Given: the formation energy and mean nearest-neighbour distance of 10 crystals that contain zirconium, as calculated with optB86b-vdW in VASP.

```
crystal	structure	formation energy (eV/atom)	mean nearest-neighbour distance (Å)
ZrSiC2	P6_3mc	-0.0199	1.98
ZrV2H4	I4_1/a	-0.3549	1.83
ZrHfSi4	F222	-0.5490	2.65
ZrTe	Pnma	-0.9171	2.88
Zr3C2N	I4/mmm	-1.3612	2.32
Zr3C2N	P-3m1	-1.3652	2.31
ZrN	WC type	-1.6002	2.32
Zr3TiNb2N6	C2/m	-1.6712	2.20
ZrSiO4	R-3m	-2.6504	1.96
ZrNbO4	R-3m	-3.0952	2.16
```

No clear link between mean nearest-neighbour distance and formation energy appears in these data. ZrSiC2 and ZrSiO4 have nearly the same mean nearest-neighbour distance (1.98 Å and 1.96 Å), but their formation energy differs clearly: −0.0199 eV/atom against −2.6504 eV/atom.